Below are the ionisation energy and effective hole mass of 10 sheets that contain tellurium, all calculated with r2SCAN+rVV10 in VASP.

| crystal | form | ionisation energy (eV) | hole mass (mₑ) |
|---|---|---|---|
| SnSb2Te4 | single layer | 4.947 | 0.162 |
| GeBi2Te4 | 2 layers | 5.136 | 0.268 |
| GeSnSb4Te8 | single layer | 4.803 | 0.377 |
| WTe2 | 3 layers | 4.842 | 0.382 |
| PbBi2Te4 | 2 layers | 5.272 | 0.408 |
| WMoTe4 | 2 layers | 4.984 | 0.492 |
| MoTe4Br | single layer | 5.304 | 0.650 |
| InTe | single layer | 5.699 | 3.555 |
| Bi2Te3 | 2 layers | 5.301 | 5.634 |
| CoMoTeO6 | 2 layers | 6.596 | 5.798 |

Crystals with a larger effective hole mass mostly have a higher ionisation energy as well, though not in every case. GeSnSb4Te8 doesn't follow this. Its effective hole mass is larger than that of SnSb2Te4 (0.377 mₑ against 0.162 mₑ), yet its ionisation energy, 4.803 eV, is lower than the 4.947 eV of SnSb2Te4. In terms of ionisation energy, the range runs from 4.803 eV for GeSnSb4Te8 up to 6.596 eV for CoMoTeO6.